This table gathers 19 crystals with the diamond structure and gives the density and lattice parameter a of each, as LDA predicts them in VASP.

| crystal | density (g/cm³) | a (Å) |
|---|---|---|
| Ru | 8.70 | 5.36 |
| Tc | 8.01 | 5.44 |
| P | 2.71 | 5.34 |
| Ir | 15.53 | 5.48 |
| Lu | 6.87 | 6.97 |
| As | 4.66 | 5.98 |
| B | 2.23 | 4.00 |
| Be | 1.06 | 4.83 |
| Ta | 11.50 | 5.93 |
| W | 13.02 | 5.72 |
| Y | 4.12 | 6.60 |
| Pb | 8.63 | 6.83 |
| Rb | 1.19 | 9.84 |
| C | 3.61 | 3.53 |
| La | 6.69 | 6.51 |
| Re | 14.49 | 5.55 |
| Al | 1.70 | 5.95 |
| Sb | 5.07 | 6.83 |
| K | 0.68 | 9.16 |

This set of crystals reveals no clear connection between the density and the lattice parameter a. Ir has the highest density in the table, 15.53 g/cm³, while K has the lowest, 0.68 g/cm³.